The table below lists the density and refractive index of 9 crystals that contain selenium, all calculated with PBEsol in the unnamed plane-wave code.

| crystal | structure | density (g/cm³) | long-wavelength refractive index |
|---|---|---|---|
| SeO2 | P2_12_12_1 | 4.1 | 2.08 |
| Ga2TeSe2 | I4_1md | 5.0 | 2.71 |
| GeSe2 | I-42d | 4.8 | 2.86 |
| NaYSe2 | R-3m | 4.5 | 2.49 |
| MgZnSeS | Cc | 3.7 | 2.34 |
| GaAg2BSe2S2 | C2 | 5.5 | 2.96 |
| Mg2SeS | Pmn2_1 | 2.7 | 2.11 |
| Ge2SeS3 | C2 | 3.6 | 2.56 |
| MgZnTeSe | Cc | 4.5 | 2.57 |

As a rule, refractive index and density rise together in this table. Ge2SeS3 and SeO2 go against this tendency. Ge2SeS3 has the higher refractive index (2.56 against 2.08), yet its density is lower than that of SeO2: 3.6 g/cm³ compared with 4.1 g/cm³. With a refractive index of 2.08 against 2.11, SeO2 and Mg2SeS are close in that respect. Their densities are not, at 4.1 g/cm³ and 2.7 g/cm³. GaAg2BSe2S2 tops the list for density with 5.5 g/cm³, while Mg2SeS comes last with 2.7 g/cm³. Split the table in two. The 3 crystals that contain magnesium average 3.6 g/cm³ in density, the remainder 4.6 g/cm³.